Computed density and volume per atom for a set of crystals of space group P6/mmm that contain aluminium

For 8 crystals of space group P6/mmm that contain aluminium, the table reports density and volume per atom as obtained from calculations with PBE. These calculations were carried out in the unnamed plane-wave code. Mean atomic masses are fixed by the composition. They do not depend on the calculations.

<table>
<tr><th>crystal</th><th>mean atomic mass (u)</th><th>density (g/cm³)</th><th>volume per atom (Å³)</th></tr>
<tr><td>Al3Ag5</td><td>77.5</td><td>5.71</td><td>22.56</td></tr>
<tr><td>ScAl2Sb2As</td><td>69.6</td><td>4.96</td><td>23.31</td></tr>
<tr><td>Al2GaSb3</td><td>81.5</td><td>4.79</td><td>28.28</td></tr>
<tr><td>Al2MoN3</td><td>32.0</td><td>3.25</td><td>16.34</td></tr>
<tr><td>Al2O3</td><td>20.4</td><td>3.03</td><td>11.19</td></tr>
<tr><td>RbAl2</td><td>46.5</td><td>2.59</td><td>29.76</td></tr>
<tr><td>ScAl2N3</td><td>23.5</td><td>2.35</td><td>16.56</td></tr>
<tr><td>TiBe3AlB4</td><td>16.1</td><td>1.74</td><td>15.35</td></tr>
</table>

The data show a tendency for the density and the mean atomic mass to move together. A crystal with a higher density mostly has a higher mean atomic mass. Al3Ag5 runs against this tendency when compared with Al2GaSb3. Its density is higher, with 5.71 g/cm³ as opposed to 4.79 g/cm³. Its mean atomic mass, however, is lower, with 77.5 u as opposed to 81.5 u.

The lower density of Al2GaSb3 follows from the room its atoms occupy. Its volume per atom is 28.28 Å³, against 22.56 Å³ for Al3Ag5. The heavier atoms of Al2GaSb3 do not offset this. Al3Ag5 shows the highest density in the table, with 5.71 g/cm³. TiBe3AlB4 lies at the other end, with 1.74 g/cm³.